The data cover 7 crystals that contain caesium. Their minimum direct gap and effective electron mass were computed in VASP 6.6.1 at the SCAN level. Atomic positions and cells were relaxed beforehand with r2SCAN. No calculation was needed for the mean atomic mass. The formula determines it.

```
crystal,mean atomic mass (u),minimum direct gap (eV),electron mass (mₑ)
Cs2PdF6 (Fm-3m),54,3.0,3.194
CsLiMoS4 (F-43m),52,2.0,2.977
CsAgMoS4 (F-43m),66,2.1,1.455
CsCuMoS4 (F-43m),60,1.7,1.117
CsInMoS4 (F-43m),67,1.4,0.984
Cs2Te3 (Cmc2_1),130,0.9,0.419
Cs2SnAs2 (Ibam),107,1.5,0.210
```

- The effective electron mass ranges from 0.210 mₑ for Cs2SnAs2 to 3.194 mₑ for Cs2PdF6.
- The effective electron mass and the mean atomic mass tend to move in opposite directions. Where the effective electron mass is larger, the mean atomic mass is mostly lower.
- Against the trend, the mean atomic mass of Cs2PdF6 is higher than that of CsLiMoS4, at 54 u against 52 u. This holds although the effective electron mass of Cs2PdF6 is larger, at 3.194 mₑ against 2.977 mₑ.

Not every crystal listed here is known to be synthesizable. Some exist only as calculated structures.